## A worked example: ionisation energy, surface energy and electron affinity in films that contain gallium

Each row of the table is one of 11 films that contain gallium, and the columns give the ionisation energy, surface energy and electron affinity. These values were obtained by calculation with PBEsol in VASP.

| crystal | crystal structure | film | ionisation energy (eV) | surface energy (J/m²) | electron affinity (eV) |
|---|---|---|---|---|---|
| SrAlGaSe4(101) | P4/nbm | 4.8 Å | 5.6 | 0.32 | 3.28 |
| Ga2In2SbAs3(11-20) | R3m | 4.2 Å | 5.1 | 0.45 | 3.74 |
| GaTlTe2(101) | I4/mcm | 7.9 Å | 4.8 | 0.38 | 3.92 |
| GaIn2BiSb2(010) | Imm2 | 4.6 Å | 4.5 | 0.38 | 3.98 |
| GaTlAsP(11-20) | R3m | 4.1 Å | 5.2 | 0.44 | 4.02 |
| Ga2Te3(11-20) | R-3m | 4.1 Å | 5.4 | 0.13 | 4.35 |
| GaAgSe2(110) | I-42d | 6.3 Å | 5.8 | 0.33 | 4.38 |
| AlGa2P3(100) | C2 | 17.3 Å | 5.4 | 0.97 | 4.40 |
| GaInP2(11-20) | P3m1 | 6.0 Å | 5.5 | 0.68 | 4.51 |
| AlGa2AsP2(100) | I-4m2 | 5.9 Å | 5.3 | 0.90 | 5.09 |
| GaInO3(001) | C2/m | 5.9 Å | 6.7 | 1.23 | 5.89 |

A crystal with a larger electron affinity will, more often than not, also have a higher surface energy. Not every pair follows this rule. Ga2Te3(11-20) has a larger electron affinity than Ga2In2SbAs3(11-20) (4.35 eV against 3.74 eV), yet its surface energy is lower: 0.13 J/m² against 0.45 J/m². GaAgSe2(110) and AlGa2P3(100) have nearly the same electron affinity, 4.38 eV and 4.40 eV, but clearly different surface energy: 0.33 J/m² against 0.97 J/m².